## Calculated values of maximum atomic spin moment and gap between filled and empty levels for point defects in crystals that contain boron

For 10 point defects in crystals that contain boron, the maximum atomic spin moment and gap between filled and empty levels were calculated with r2SCAN using VASP. The results are tabulated below. Before these calculations, the structures were relaxed with PBEsol.

| crystal | crystal structure | defect | max. spin moment of an atom (μB) | gap between filled and empty levels (eV) |
|---|---|---|---|---|
| Al5BN6 | R3 | Al vacancy (site 2 of 3), cell of 47 atoms | 0.50 | 1.086 |
| NaBF4 | Cmcm | Na vacancy, cell of 35 atoms | 0.11 | 0.000 |
| ScBO3 | R-3c | 25% Sn | 0.40 | 0.240 |
| B2SbAs | R3m | As vacancy, cell of 27 atoms | 0.24 | 0.000 |
| Al3BN4 | P-42m | Li interstitial, +2.4% biaxial strain in the (001) plane, cell of 33 atoms | 0.18 | 0.657 |
| KBe2BO3F2 | R32 | Zn-doped, cell of 36 atoms | 0.30 | 0.642 |
| B2PN | Cm | P vacancy (site 2 of 3), cell of 35 atoms | 0.33 | 0.598 |
| B4C | R-3m | B vacancy (next to 5 B and 1 C), cell of 29 atoms | 0.14 | 0.000 |
| Sr2BBrN2 | R-3m | Sr vacancy, cell of 23 atoms | 0.35 | 0.644 |
| AlBN2 | P3m1 | N vacancy (next to 1 Al and 3 B), −1% biaxial strain in the (0001) plane, cell of 35 atoms | 0.13 | 0.000 |

The maximum atomic spin moment mostly rose with the gap between filled and empty levels across the table. The Li interstitial in Al3BN4 and ScBO3 with 25% Sn went against this tendency. The Li interstitial in Al3BN4 had the larger gap between filled and empty levels (0.657 eV against 0.240 eV), yet its maximum atomic spin moment (0.18 μB) was smaller than that of ScBO3 with 25% Sn (0.40 μB).